Calculated surface energy and mean nearest-neighbour distance of films that contain chlorine

Using SIESTA, PBEsol calculations were carried out for 12 films that contain chlorine. The table holds their calculated surface energy and mean nearest-neighbour distance.

```
crystal,crystal structure,film,surface energy (J/m²),mean nearest-neighbour distance (Å)
CsClO4(001),F-43m,12.1 Å,0.09,1.777
Zn2NCl(010),Pna2_1,7.3 Å,0.96,1.976
CuCl(110),zinc blende,5.6 Å,0.06,2.275
Na2ClF(110),P4/mmm,13.3 Å,0.08,2.480
LuScPCl(11-20),R3m,3.8 Å,1.20,2.522
Li4AgCl5(100),I4/mmm,5.6 Å,0.48,2.528
Rb2LiRhCl6(10-10),P-3m1,17.9 Å,0.17,2.560
CaCl2(010),Pnnm,19.2 Å,0.31,2.699
Rb2SnCl6(111),Fm-3m,17.5 Å,0.09,2.704
K2Na3Cl5(100),I4/mmm,8.4 Å,0.31,2.820
CsTlICl(110),P4mm,13.7 Å,0.12,3.128
KCl(110),CsCl type,10.6 Å,0.27,3.191
```

The mean nearest-neighbour distance was largest for KCl(110), with 3.191 Å, and smallest for CsClO4(001), with 1.777 Å. No clear relation between the surface energy and the mean nearest-neighbour distance appeared in this table.